Point defects in crystals that contain cobalt: distance to the site's neighbours and change in volume per atom

Below are 8 point defects in crystals that contain cobalt. The distance to the site's neighbours and change in volume per atom in the table come from EAM calculations run in LAMMPS 22 Jul 2025.

```
crystal   crystal structure    defect  mean distance to neighbours (Å)  change in volume (%)
FeCo6Pt7             P4/mmm  7.14% Pb                            2.793                   3.0
Fe2CoPt               P-6m2  11.1% Al                            2.611                   0.1
Co2Pd                  Immm    25% Ni                            2.606                  -0.3
Fe2CoPd              P4/mmm  12.5% Cu                            2.572                   0.2
FeCoNiPt               Pmmm    25% Cu                            2.560                   0.0
Fe4CoNi3               Cmmm  16.7% Pt                            2.545                   0.5
Fe3Co                P4/mmm    25% Pd                            2.527                   1.6
Co3Cu                 P-6m2  8.33% Ni                            2.507                  -0.1
```

The change in volume per atom does not follow the distance to the site's neighbours in any clear way across these crystals. Of all entries, FeCo6Pt7 with 7.14% Pb has the largest change in volume per atom (3.0 %), while the change in volume per atom of Co2Pd with 25% Ni is smallest (-0.3 %).